Table of minimum direct gap, electron affinity and ionisation energy for films that contain aluminium

This table covers 10 films that contain aluminium. For each crystal it gives minimum direct gap, electron affinity and ionisation energy. The values come from PBEsol calculations run in GPAW 26.7.0. Before these calculations, the structures had been relaxed with PBE.

| crystal | crystal structure | film | minimum direct gap (eV) | electron affinity (eV) | ionisation energy (eV) |
|---|---|---|---|---|---|
| Al2O3(0001) | R-3c | 4.4 Å | 3.51 | 2.2 | 5.708 |
| AlGaO3(0001) | R-3 | 17.9 Å | 3.56 | 3.0 | 6.544 |
| AlSb(110) | zinc blende | 8.8 Å | 1.24 | 4.2 | 4.918 |
| AlGa4P5(100) | Imm2 | 5.8 Å | 0.75 | 5.1 | 5.522 |
| Al3SbAs2(11-20) | P3m1 | 8.3 Å | 1.15 | 4.2 | 5.143 |
| GaAl3N4(11-20) | P3m1 | 7.9 Å | 2.34 | 3.4 | 5.719 |
| GaAlSb2(11-20) | P3m1 | 8.8 Å | 1.29 | 4.0 | 4.964 |
| AlGaInP3(010) | Imm2 | 4.0 Å | 1.66 | 3.9 | 5.567 |
| AlGa2InP4(010) | Cm | 7.9 Å | 1.89 | 3.9 | 5.575 |
| AlN(10-10) | wurtzite | 16.3 Å | 2.85 | 3.0 | 5.714 |

The minimum direct gap is largest for AlGaO3(0001) (3.56 eV) and smallest for AlGa4P5(100) (0.75 eV). The data show an inverse tendency. A larger minimum direct gap generally comes with a smaller electron affinity. The tendency does not hold for every pair. For AlGaO3(0001), the minimum direct gap is larger than for Al2O3(0001) (3.56 eV and 3.51 eV), but the electron affinity is larger (3.0 eV and 2.2 eV). Of the crystals in the table, 3 contain antimony. Their mean minimum direct gap is 1.23 eV. For the rest the mean is 2.37 eV.